Calculated maximum gap near the Fermi level, change in volume per atom and distance to the site's neighbours of indium-doped crystals

This table holds calculated maximum gap near the Fermi level, change in volume per atom and distance to the site's neighbours for 12 indium-doped crystals. The calculations used PBEsol as implemented in VASP.

| crystal | crystal structure | defect | max. gap near the Fermi level (eV) | change in volume (%) | mean distance to neighbours (Å) |
|---|---|---|---|---|---|
| Si2GeO6 | C2 | In-doped, cell of 36 atoms | 4.2 | 3.56 | 2.0114 |
| MgTiO3 | R3c | In-doped, cell of 40 atoms | 3.2 | 2.07 | 2.0805 |
| AlN | P6_3/mmc | In-doped, cell of 32 atoms | 2.9 | 3.42 | 2.1322 |
| SrTiO3 | I4/mcm | In-doped, cell of 40 atoms | 1.9 | 2.67 | 2.0994 |
| GeSnO4 | P-42_1m | In-doped, cell of 24 atoms | 1.1 | 1.29 | 2.1192 |
| Zn2CdS3 | P3m1 | In-doped, cell of 36 atoms | 1.0 | 0.95 | 2.5413 |
| ZnCr2O4 | I4_1/amd | In-doped, cell of 28 atoms | 0.8 | 3.20 | 2.0782 |
| MgCdO2 | P-4m2 | In-doped, cell of 32 atoms | 0.7 | 2.15 | 2.0927 |
| SiGe2Sn3N8 | C2/m | In-doped, cell of 28 atoms | 0.7 | 0.33 | 2.1766 |
| Mg3ZnSe4 | Cmmm | In-doped, cell of 32 atoms | 0.4 | 1.38 | 2.7633 |
| CdP2 | I4_122 | In-doped, cell of 24 atoms | 0.3 | 1.13 | 2.6579 |
| Cd4TeSe3 | P3m1 | In-doped, cell of 32 atoms | 0.2 | 1.07 | 2.7738 |

A larger distance to the site's neighbours mostly goes with a smaller change in volume per atom in this table. Compare In-doped AlN and In-doped MgTiO3: distance to the site's neighbours 2.1322 Å against 2.0805 Å, change in volume per atom 3.42 % against 2.07 %. Despite the larger distance to the site's neighbours, In-doped AlN has the larger change in volume per atom. The 6 crystals that contain oxygen have a mean change in volume per atom of 2.49 %, the others one of 1.38 %. In-doped Si2GeO6 has the largest change in volume per atom in the table (3.56 %), and In-doped SiGe2Sn3N8 has the smallest change in volume per atom (0.33 %). In-doped AlN and In-doped GeSnO4 have nearly the same distance to the site's neighbours (2.1322 Å and 2.1192 Å) but clearly different change in volume per atom (3.42 % and 1.29 %).